Calculated density and mean nearest-neighbour distance of crystals that contain oxygen

Using UPET 0.3.1 at the PET-OMat-S level, we obtain the density and mean nearest-neighbour distance of 14 crystals that contain oxygen, listed in the table. We take the mean atomic mass directly from the formula, not from the calculations.

```
crystal    structure  density (g/cm³)  mean atomic mass (u)  mean nearest-neighbour distance (Å)
Li8GeO6       P6_3cm              2.6                 14.94                               1.9004
Na2FeO4         Cmcm              2.8                 23.69                               1.8603
KScTi2O6      P4/mmm              4.0                 27.58                               2.0751
Si2GeSnO8         C2              3.2                 31.29                               1.6746
Ni3SeO6           R3              5.8                 35.10                               1.9019
Sr2VMnO6      P4/mmm              5.2                 37.71                               2.0695
LiInO2      I4_1/amd              5.6                 38.44                               2.1931
Ca2ScTaO6     P4/mmm              5.1                 40.21                               2.1212
Cd2SiGeO6         R3              6.2                 42.15                               1.9141
La2CoRuO6     P2_1/c              7.0                 53.38                               2.1037
La2TiInO6     P4/mmm              6.6                 53.65                               2.1610
Sr2PdO3         Immm              5.9                 54.94                               2.1896
BaNiSeO         Cmcm              5.6                 72.75                               2.3408
BaO        rock salt              5.8                 76.66                               2.8054
```

Among the crystals, BaO reaches the largest mean nearest-neighbour distance with 2.8054 Å, while Si2GeSnO8 shows the smallest mean nearest-neighbour distance with 1.6746 Å. In most cases a higher mean atomic mass comes with a larger mean nearest-neighbour distance. A case that does not fit is the comparison of La2CoRuO6 (mean atomic mass 53.38 u, mean nearest-neighbour distance 2.1037 Å) with LiInO2 (mean atomic mass 38.44 u, mean nearest-neighbour distance 2.1931 Å), where the higher mean atomic mass is accompanied by a smaller mean nearest-neighbour distance.